The table lists the formation energies of 12 crystals of space group P-6, as calculated with PBE in VASP. Unlike the other columns, the mean atomic mass is derived directly from the formula rather than calculated.

| crystal | mean atomic mass (u) | formation energy (eV/atom) |
|---|---|---|
| Ru4GeSn | 99.27 | 0.249 |
| Co3W3Si2Ge | 95.24 | -0.183 |
| La3Mg3Ga2Tl | 92.61 | -0.446 |
| VRu4Ge | 87.98 | 0.030 |
| Ru4SiGe | 84.17 | -0.129 |
| HfNbN2 | 74.85 | -1.357 |
| Nd2Fe3Ni9As7 | 71.84 | -0.498 |
| LaYBr3Cl3 | 71.73 | -2.176 |
| Mn3Co3SbAsP | 63.25 | -0.273 |
| Hf3Ge3N8 | 61.82 | -0.708 |
| V3Ga3N8 | 33.86 | -0.466 |
| BaSrH3NO6 | 28.16 | -1.562 |

As a rule, crystals whose formation energy is higher also have a higher mean atomic mass. One departure is seen for Mn3Co3SbAsP, whose formation energy of -0.273 eV/atom is higher than the -1.357 eV/atom of HfNbN2, while its mean atomic mass of 63.25 u is lower than the 74.85 u of HfNbN2. V3Ga3N8 and LaYBr3Cl3 constitute a further case that runs counter to the tendency. The formation energy is higher for V3Ga3N8, at -0.466 eV/atom versus -2.176 eV/atom, whereas the mean atomic mass is lower for V3Ga3N8 (33.86 u) than for LaYBr3Cl3 (71.73 u). With 0.249 eV/atom, the formation energy of Ru4GeSn is the highest in the table. That of LaYBr3Cl3, -2.176 eV/atom, is the lowest. Crystals that contain ruthenium, 3 in number, average 0.050 eV/atom in formation energy, while the remaining crystals average -0.852 eV/atom.